We calculated the surface energy, minimum direct gap, mean nearest-neighbour distance and electron affinity of 9 films that contain lead with LDA, using Quantum ESPRESSO. The results are collected in the table.

```
crystal	crystal structure	film	surface energy (J/m²)	minimum direct gap (eV)	mean nearest-neighbour distance (Å)	electron affinity (eV)
PbClF(100)	P4/nmm	10.0 Å	0.48	3.44	2.563	3.16
PbF2(111)	fluorite	17.0 Å	0.33	4.16	2.454	2.62
PbS(001)	rock salt	8.8 Å	0.38	0.81	2.825	3.79
Pb5SeS4(100)	I4/mmm	4.2 Å	0.35	1.75	2.695	3.45
ZrPbS3(010)	Pnma	7.4 Å	0.66	1.52	2.450	4.61
WPbO4(001)	I4_1/a	5.8 Å	0.42	2.68	1.921	3.75
Pb2SeS(010)	C2/m	8.4 Å	0.45	1.10	2.749	3.80
Pb2TeSe(11-20)	R-3m	4.4 Å	0.35	1.24	2.841	3.75
SnPb4Se5(100)	I4/mmm	4.3 Å	0.35	1.31	2.774	3.62
```

Crystals with a larger minimum direct gap mostly had a smaller electron affinity, though not in every case. The trend did not hold for ZrPbS3(010) and PbS(001): ZrPbS3(010) had the larger minimum direct gap (1.52 eV, against 0.81 eV for PbS(001)), but its electron affinity, 4.61 eV, was larger than that of PbS(001), 3.79 eV. Averaged over the 4 crystals that contain sulfur, the electron affinity was 3.91 eV. For the remaining crystals the mean was 3.38 eV.